For 8 crystals of space group P-3m1 that contain antimony, the table gives the elastic constant C12 and lattice parameter a obtained from PET-OMat-S calculations in UPET 0.3.1. The column of mean atomic mass needs no calculation, since it follows from the formula.

| crystal | C12 (GPa) | a (Å) | mean atomic mass (u) |
|---|---|---|---|
| Bi2SbTe3 | 48 | 4.90 | 153.75 |
| SrCaCu2Sb2 | 36 | 4.50 | 83.05 |
| ScMn2Sb2 | 24 | 4.37 | 79.67 |
| AlIn2Sb3 | 34 | 4.27 | 103.65 |
| Mn3In2Co6Sb | 106 | 4.23 | 72.48 |
| Mn3Ga2Co6Sb | 117 | 4.10 | 64.97 |
| Mn3Al2Co6Sb | 120 | 4.10 | 57.84 |
| Mn3Zn2Co6Sb | 99 | 4.09 | 64.24 |

Taken over the whole table, a lower elastic constant C12 is mostly found together with a higher mean atomic mass. An exception is Bi2SbTe3 against ScMn2Sb2: Bi2SbTe3 has the higher mean atomic mass of the two (153.75 u against 79.67 u), yet its elastic constant C12 of 48 GPa is higher than that of ScMn2Sb2 (24 GPa).